### Calculated defect formation energy and maximum shift of a host atom for point defects in crystals that contain carbon

The defect formation energy and maximum shift of a host atom shown here were calculated for 11 point defects in crystals that contain carbon with MACE at the MACE-MPA-0 level.

```
crystal,crystal structure,defect,defect formation energy (eV),max. shift of a host atom (Å)
Si7Ge2C3,Cm,"Ge-on-C antisite (site 1 of 3), cell of 36 atoms",-0.8,0.4
ZrTiC2,P4/mmm,"Zr-on-Ti antisite, cell of 32 atoms",-0.3,0.1
TaVC,P3m1,"Ta-on-V antisite, cell of 27 atoms",-0.1,0.0
ZrHfC2,R-3m,"Zr-on-Hf antisite, +1% biaxial strain in the (0001) plane, cell of 32 atoms",0.3,0.0
Zr3TiC4,Pm-3m,"Ti-on-Zr antisite, cell of 32 atoms",0.3,0.1
Zr2AlC,P6_3/mmc,"Zr-on-Al antisite, cell of 32 atoms",0.7,0.2
Si3GeC2,Pmm2,"Si vacancy (site 3 of 4), cell of 23 atoms",0.7,0.3
TiSiC2,R3m,"C interstitial, cell of 29 atoms",1.1,1.2
Al4C3,R-3m,"Cu interstitial, cell of 29 atoms",2.3,0.2
Ti4Al2WC3,R3m,"Al vacancy (next to 6 Al and 6 Ti), cell of 39 atoms",2.4,0.1
TiVC2,P4/mmm,"Ti vacancy, cell of 31 atoms",6.9,0.0
```

No crystal in the table exceeds the defect formation energy of the Ti vacancy in TiVC2, 6.9 eV, and none falls below that of the Ge-on-C antisite in Si7Ge2C3, -0.8 eV. Defect formation energy and maximum shift of a host atom do not appear to be linked in any clear way here. The defects are neutral, and their energies are for atoms exchanged with the pure elements.